Below are the formation energy, lattice parameter b and lattice parameter a of 15 crystals of space group P1 that contain phosphorus. All values come from PBE calculations run in the unnamed plane-wave code.

| crystal | formation energy (eV/atom) | b (Å) | a (Å) |
|---|---|---|---|
| AlGa4Sb3AsP | -0.232 | 8.46 | 7.30 |
| TiVP4O14 | -2.328 | 6.96 | 4.89 |
| Al2GaIn3P6 | -0.393 | 7.01 | 7.01 |
| Al2Ga8Sb6As3P | -0.231 | 8.50 | 7.34 |
| In4AsPO10 | -1.595 | 6.52 | 5.37 |
| Ga7Sb3As3P | -0.254 | 7.23 | 7.22 |
| MgZnSi2P3N | -0.449 | 6.34 | 5.91 |
| Al2In4SbAs3P2 | -0.285 | 7.35 | 6.97 |
| Al2Ga8Sb6AsP3 | -0.236 | 8.42 | 7.27 |
| AlIn5SbAs3PN | -0.133 | 7.26 | 6.89 |
| Al3In3Sb2AsP3 | -0.280 | 7.24 | 7.24 |
| In7Sb3As3P | -0.174 | 7.77 | 7.76 |
| Nb4AsP3 | -0.945 | 6.76 | 6.23 |
| Ga7Sb3As2P2 | -0.259 | 7.19 | 7.18 |
| AlIn5SbAs3P2 | -0.243 | 7.46 | 7.07 |

The lattice parameter a is largest for In7Sb3As3P (7.76 Å) and smallest for TiVP4O14 (4.89 Å). The lattice parameter b and the lattice parameter a mostly move together here. A crystal with a larger lattice parameter b usually also has a larger lattice parameter a. The trend does not hold for Al2In4SbAs3P2 and Ga7Sb3As3P. The lattice parameter b is 7.35 Å for Al2In4SbAs3P2 and 7.23 Å for Ga7Sb3As3P, while the lattice parameter a is 6.97 Å for Al2In4SbAs3P2, which is smaller than the 7.22 Å of Ga7Sb3As3P. The lattice parameter b barely differs between TiVP4O14 (6.96 Å) and Al2GaIn3P6 (7.01 Å), yet the lattice parameter a is 4.89 Å for the first and 7.01 Å for the second. Among the 10 crystals that contain antimony, the mean lattice parameter a comes to 7.22 Å. The other crystals reach a mean of 5.88 Å.